I run PBEsol calculations in Quantum ESPRESSO for 10 point defects in crystals that contain oxygen, and the table shows the resulting distance to the site's neighbours and change in volume per atom.

```
crystal    crystal structure                      defect  mean distance to neighbours (Å)  change in volume (%)
Zn2CdO3                   R3  Cl-doped, cell of 24 atoms                            2.554                   6.4
HfO2                  P2_1/c   F-doped, cell of 24 atoms                            2.284                   1.1
SnO2                P4_2/mnm  Si-doped, cell of 24 atoms                            2.236                   6.3
BaO2                  I4/mmm                       10% F                            2.179                   2.2
NaScO2              I4_1/amd  Zr-doped, cell of 32 atoms                            2.154                   0.9
Li2TaNbO6                 R3  Hf-doped, cell of 40 atoms                            2.067                   1.0
Ag4SO                  P-43m   N-doped, cell of 24 atoms                            1.995                  -0.7
Ta2O5                   C2/m   N-doped, cell of 28 atoms                            1.957                   0.8
Sr4Ti3O10             I4/mmm                        5% N                            1.949                   0.6
Ir3WO8                   R-3                     12.5% N                            1.925                   0.0
```

The distance to the site's neighbours is largest for Cl-doped Zn2CdO3, at 2.554 Å, and smallest for Ir3WO8 with 12.5% N, at 1.925 Å. I see a tendency for the distance to the site's neighbours to be larger in crystals whose change in volume per atom is larger. Against this tendency, Sr4Ti3O10 with 5% N has a larger change in volume per atom than N-doped Ag4SO (0.6 % against -0.7 %) and yet a smaller distance to the site's neighbours (1.949 Å against 1.995 Å).